### Calculated mean nearest-neighbour distance and surface energy for films with (11-20) faces

For 9 films with (11-20) faces we calculated the mean nearest-neighbour distance and surface energy with PET-OMat-S, using UPET, and the results are collected in the table below.

| crystal | crystal structure | film | mean nearest-neighbour distance (Å) | surface energy (J/m²) |
|---|---|---|---|---|
| MoC(11-20) | WC type | 8.8 Å | 2.120 | 3.4 |
| PdIr(11-20) | R-3m | 9.5 Å | 2.661 | 2.1 |
| MgZnO2(11-20) | P3m1 | 4.9 Å | 1.926 | 1.2 |
| CoAg(11-20) | WC type | 5.3 Å | 2.459 | 1.0 |
| CoRh(11-20) | R-3m | 5.2 Å | 2.503 | 2.3 |
| MgZnSe2(11-20) | P3m1 | 4.1 Å | 2.436 | 0.3 |
| TaWMo(11-20) | P3m1 | 4.5 Å | 2.549 | 2.7 |
| ZnTe(11-20) | wurtzite | 8.6 Å | 2.621 | 0.2 |
| TaNbCN(11-20) | R3m | 6.3 Å | 2.114 | 2.5 |

At one end of the range sits PdIr(11-20), whose mean nearest-neighbour distance is 2.661 Å, and at the other end sits MgZnO2(11-20), with 1.926 Å. Across this set, knowing the mean nearest-neighbour distance of a crystal says little about its surface energy.